Calculations with PBEsol in Quantum ESPRESSO 7.5 give the defect formation energy and density of states near the Fermi level of 11 point defects in crystals that contain antimony. The table collects the results.

| crystal | crystal structure | defect | defect formation energy (eV) | DOS within 0.4 eV of the Fermi level (states/eV per atom) |
|---|---|---|---|---|
| Na2Zn2SbAs | P4mm | Na interstitial, cell of 25 atoms | 1.2 | 0.132 |
| ZnSiSbAs | R3m | Si-on-As antisite, cell of 28 atoms | 1.3 | 0.148 |
| AlInSbN | R3m | In-on-Al antisite, cell of 28 atoms | 1.2 | 0.262 |
| Mg14SiSb | P-6m2 | N interstitial, cell of 33 atoms | −1.6 | 0.370 |
| Sb | R-3m | B interstitial, cell of 33 atoms | 2.8 | 0.378 |
| LaAgSb2 | P4/nmm | La vacancy, cell of 31 atoms | 4.8 | 0.439 |
| ZrGeSb | P4/nmm | Zr vacancy, cell of 23 atoms | 4.0 | 0.456 |
| Na2Ti2Sb2O | I4/mmm | Sb interstitial, cell of 36 atoms | 2.7 | 0.460 |
| NiSbSe4 | P2/m | Sb interstitial, cell of 25 atoms | 1.2 | 0.503 |
| HfTiCuSb3 | Pmm2 | Cu interstitial, cell of 25 atoms | 0.6 | 0.597 |
| CrSb2 | I4/mcm | Li interstitial, cell of 25 atoms | 1.8 | 0.636 |

Here the defect formation energy does not follow the density of states near the Fermi level in any clear way. All defects considered here are neutral. Energies are given for atoms exchanged with the pure elements.